# Net spin moments per atom for a set of crystals that contain iridium

For 15 crystals that contain iridium, the table gives the net spin moments per atom as calculated with LDA. The calculations were run in FLEUR. The crystal structures were relaxed beforehand with a different method, PBEsol. The mean atomic mass column does not come from the calculations but from the chemical formula.

<table>
<tr><th>crystal</th><th>structure</th><th>mean atomic mass (u)</th><th>net moment per atom (μB)</th></tr>
<tr><td>VIr3O6</td><td>R3</td><td>72.36</td><td>0.200</td></tr>
<tr><td>Co2Ir</td><td>CdI2 type</td><td>103.36</td><td>0.000</td></tr>
<tr><td>MnIr</td><td>P4/mmm</td><td>123.58</td><td>0.000</td></tr>
<tr><td>Fe3NiPtIr</td><td>P4mm</td><td>102.25</td><td>1.581</td></tr>
<tr><td>GdIrSi3</td><td>I4mm</td><td>86.75</td><td>1.369</td></tr>
<tr><td>FeIr2Sn3</td><td>Cmmm</td><td>132.74</td><td>0.260</td></tr>
<tr><td>Co3NiIr2</td><td>C2/m</td><td>103.32</td><td>0.780</td></tr>
<tr><td>Co5NiIr2</td><td>C2/m</td><td>92.22</td><td>0.957</td></tr>
<tr><td>Co2PtIr</td><td>C2/m</td><td>126.29</td><td>0.883</td></tr>
<tr><td>YCo3Ir2</td><td>P6/mmm</td><td>108.36</td><td>0.623</td></tr>
<tr><td>Al2CoIr</td><td>P4/mmm</td><td>76.28</td><td>0.000</td></tr>
<tr><td>Li3IrN</td><td>Pm-3m</td><td>45.41</td><td>0.181</td></tr>
<tr><td>Co4PdPt2Ir</td><td>P2/m</td><td>115.57</td><td>1.016</td></tr>
<tr><td>Fe2CoIr</td><td>Cmmm</td><td>90.71</td><td>1.772</td></tr>
<tr><td>Co4PdPt2Ir</td><td>P2/c</td><td>115.57</td><td>1.007</td></tr>
</table>

I don't see a clear connection between the net spin moment per atom and the mean atomic mass in these results. The 3 crystals that contain iron have a mean net spin moment per atom of 1.204 μB, the others one of 0.585 μB.